**Films with (001) faces that contain oxygen, computed ionisation energy, band gap and electron affinity**

Listed here are 11 films with (001) faces that contain oxygen together with their ionisation energy, band gap and electron affinity, each calculated with r2SCAN in the unnamed code. All calculations start from geometries relaxed with PBEsol.

```
crystal         crystal structure                     film  ionisation energy (eV)  band gap (eV)  electron affinity (eV)
SrNiO2(001)                  Cmcm                    7.4 Å                   3.227            0.6                   2.593
HfTiO4(001)                  C2/m                    7.2 Å                   6.429            3.3                   3.143
HfO2(001)                       –   10 Å, O at the surface                   7.582            4.2                   3.397
HfGeO4(001)                I4_1/a                   10.5 Å                   7.907            4.4                   3.482
Ti3O5(001)                   Cmcm                    5.0 Å                   4.875            1.2                   3.669
HfVO4(001)                 P2_1/c                    5.1 Å                   5.039            1.0                   4.088
Hf2SO3(001)                     –   10 Å, S at the surface                   7.289            3.1                   4.190
Hf2SeO3(001)                    –  10 Å, Se at the surface                   6.924            2.6                   4.280
Zn2Sn2SO5(001)                  –   12 Å, S at the surface                   6.213            0.7                   5.559
SnO2(001)                  rutile                    8.0 Å                   6.764            1.1                   5.646
ZnSnO3(001)                     –   12 Å, O at the surface                   8.129            2.2                   5.936
```

HfGeO4(001) shows the largest band gap, 4.4 eV, whereas SrNiO2(001) shows the smallest, 0.6 eV. On the whole, the band gap is larger where the ionisation energy is higher, though the tendency is not strict. The tendency does not hold for ZnSnO3(001) and HfTiO4(001). Although the ionisation energy of ZnSnO3(001) is higher (8.129 eV, compared with 6.429 eV), its band gap of 2.2 eV is smaller than the 3.3 eV of HfTiO4(001). Averaged over the 6 crystals that contain hafnium, the band gap is 3.1 eV. For the others the average is 1.2 eV.